Comparing formation energy, c-axis product of resistivity and mean free path, Drude plasma energy and volume per atom across crystals that contain zinc

We use VASP 6.6.1 with PBEsol to calculate the formation energy, c-axis product of resistivity and mean free path, Drude plasma energy and volume per atom of 11 crystals that contain zinc. The table shows the results.

| crystal | structure | formation energy (eV/atom) | c-axis product of resistivity and mean free path (×10⁻¹⁶ Ω m²) | Drude plasma energy (eV) | volume per atom (Å³) |
|---|---|---|---|---|---|
| YZnSn | P6_3/mmc | −0.6030 | 12.7 | 4.187 | 21.72 |
| SrZn5 | P6/mmm | −0.2054 | 11.0 | 5.991 | 17.80 |
| Mg2ZnAu3 | P-3m1 | −0.4804 | 9.3 | 8.303 | 16.53 |
| MgZn2Au3 | P-3m1 | −0.3624 | 11.8 | 8.027 | 15.98 |
| Ti2Zn | I4/mmm | −0.1645 | 16.9 | 3.928 | 15.53 |
| Ti3Zn2W | P4/mmm | −0.1708 | 26.1 | 3.610 | 15.28 |
| Li3Zn2 | R-3m | −0.1580 | 15.2 | 6.475 | 14.61 |
| ZnPt | P4/mmm | −0.5616 | 7.8 | 7.516 | 13.98 |
| Zn5Be | R32 | 0.0856 | 6.3 | 8.506 | 13.06 |
| Zn2Cu3Pd | P-3m1 | −0.1619 | 9.3 | 7.856 | 12.61 |
| ZnBe | R-3m | 0.1073 | 15.4 | 5.458 | 10.91 |

As a rule, the table shows a smaller c-axis product of resistivity and mean free path for crystals whose Drude plasma energy is higher. The trend breaks for MgZn2Au3 and ZnPt. Although the Drude plasma energy of MgZn2Au3 is higher (8.027 eV, compared with 7.516 eV for ZnPt), the c-axis product of resistivity and mean free path of MgZn2Au3 is larger (11.8 ×10⁻¹⁶ Ω m², compared with 7.8 ×10⁻¹⁶ Ω m²). The largest c-axis product of resistivity and mean free path we find is that of Ti3Zn2W, 26.1 ×10⁻¹⁶ Ω m², and the smallest c-axis product of resistivity and mean free path is that of Zn5Be, 6.3 ×10⁻¹⁶ Ω m².